Bulk modulus and Young's modulus across crystals of three elements

The table below lists the bulk modulus and Young's modulus of 14 crystals of three elements, all calculated with MACE-MPA-0 in MACE.

| crystal | structure | bulk modulus (GPa) | Young's modulus (GPa) |
|---|---|---|---|
| NbMnB4 | Pmmm | 210 | 387.6 |
| YAl5N6 | C2/m | 221 | 343.8 |
| TaNbW4 | Cmme | 320 | 308.2 |
| Ni6PtSn | P4/mmm | 188 | 218.4 |
| V2MnCo | P4/mmm | 198 | 172.6 |
| VAlCo2 | Heusler | 199 | 138.0 |
| TaGaN2 | P3m1 | 171 | 137.9 |
| ZrCdO3 | cubic perovskite | 158 | 123.4 |
| RbVF3 | cubic perovskite | 66 | 100.4 |
| ThLuAl6 | P-6m2 | 85 | 93.4 |
| CaZn3Cu2 | Cmmm | 65 | 86.7 |
| Li6SbAs | Amm2 | 34 | 65.7 |
| Si2Ge3Pb | Cm | 54 | 63.1 |
| AlSbP2 | Cm | 40 | 45.3 |

The Young's modulus runs from 45.3 GPa for AlSbP2 up to 387.6 GPa for NbMnB4. On the whole, Young's modulus goes up with bulk modulus: where the bulk modulus is higher, the Young's modulus tends to be higher too. Compare TaNbW4 and NbMnB4: TaNbW4 has a bulk modulus of 320 GPa and NbMnB4 one of 210 GPa, so TaNbW4 has the higher bulk modulus. Its Young's modulus is lower, though: 308.2 GPa for TaNbW4, 387.6 GPa for NbMnB4.